Computed values of Debye temperature, bulk modulus, shear modulus and lattice parameter c across crystals of space group I4_1/a that contain oxygen

Listed below are 7 crystals of space group I4_1/a that contain oxygen together with their Debye temperature, bulk modulus, shear modulus and lattice parameter c. Each value is the result of a PET-OMAD-S calculation performed in UPET 0.3.1.

| crystal | elastic Debye temperature (K) | bulk modulus (GPa) | shear modulus (GPa) | c (Å) |
|---|---|---|---|---|
| ZrGeO4 | 587 | 217.73 | 89.52 | 10.53 |
| BiAsO4 | 346 | 132.05 | 43.95 | 11.68 |
| CaMoO4 | 406 | 81.23 | 35.17 | 11.31 |
| SrMoO4 | 356 | 69.27 | 32.34 | 11.90 |
| BaMoO4 | 287 | 59.75 | 23.93 | 12.65 |
| NaReO4 | 211 | 27.68 | 12.62 | 11.51 |
| RbTcO4 | 189 | 19.51 | 8.36 | 13.15 |

Of the crystals in the table, ZrGeO4 has the highest Debye temperature at 587 K, and RbTcO4 the lowest at 189 K. A higher shear modulus mostly goes together with a higher Debye temperature in this table. Not every pair follows the trend, however. BiAsO4 has a higher shear modulus than CaMoO4, with 43.95 GPa compared with 35.17 GPa, but its Debye temperature of 346 K is lower than the 406 K of CaMoO4.